Below are 6 crystals that contain oxygen with their band gap and volume per atom, as calculated in VASP with PBEsol.

```
crystal    structure  band gap (eV)  volume per atom (Å³)
AlGaCu2O4      P-31m            1.5                 10.43
ScInO3         P-3m1            1.5                 11.64
Li2SnPbO4      P-6m2            0.0                 14.29
VAlO3            R32            0.0                  9.21
HfTiGe2O8         Pm            3.5                 16.82
SiGe6O8        F-43m            2.3                 15.84
```

On the whole, the volume per atom and the band gap go up together: a larger volume per atom tends to come with a larger band gap. Li2SnPbO4 and AlGaCu2O4 go the other way. Although the volume per atom of Li2SnPbO4 (14.29 Å³) is larger than that of AlGaCu2O4 (10.43 Å³), the band gap of Li2SnPbO4 (0.0 eV) is smaller than that of AlGaCu2O4 (1.5 eV).

Band gaps calculated with PBEsol are usually smaller than measured ones.